The table lists the band gap and surface energy of 10 films with (110) faces that contain antimony, calculated with r2SCAN in GPAW.

```
crystal       crystal structure    film  band gap (eV)  surface energy (J/m²)
InSb(110)           zinc blende   4.6 Å          1.302                  0.377
ScNiSb(110)        half-Heusler   4.3 Å          0.503                  1.423
ZrCoSb(110)        half-Heusler   6.5 Å          0.000                  1.864
NbFeSb(110)        half-Heusler   8.3 Å          0.000                  2.103
Na3Sb(110)                Fm-3m  10.7 Å          0.670                  0.399
TaFeSb(110)        half-Heusler   6.2 Å          0.000                  2.235
YPtSb(110)         half-Heusler   6.9 Å          0.000                  1.244
ZnSnSb2(110)              I-42d   4.4 Å          0.678                  0.459
MgCuSb(110)        half-Heusler  10.9 Å          0.000                  0.839
RhSb3(110)                 Im-3  16.3 Å          0.000                  1.018
```

The surface energy ranges from 0.377 J/m² for InSb(110) to 2.235 J/m² for TaFeSb(110). Crystals with a higher surface energy tend to have a smaller band gap, though not without exception. ScNiSb(110) and MgCuSb(110) depart from this pattern. The surface energy is higher for ScNiSb(110) (1.423 J/m²) than for MgCuSb(110) (0.839 J/m²), yet the band gap of ScNiSb(110), at 0.503 eV, is larger than the 0.000 eV found for MgCuSb(110).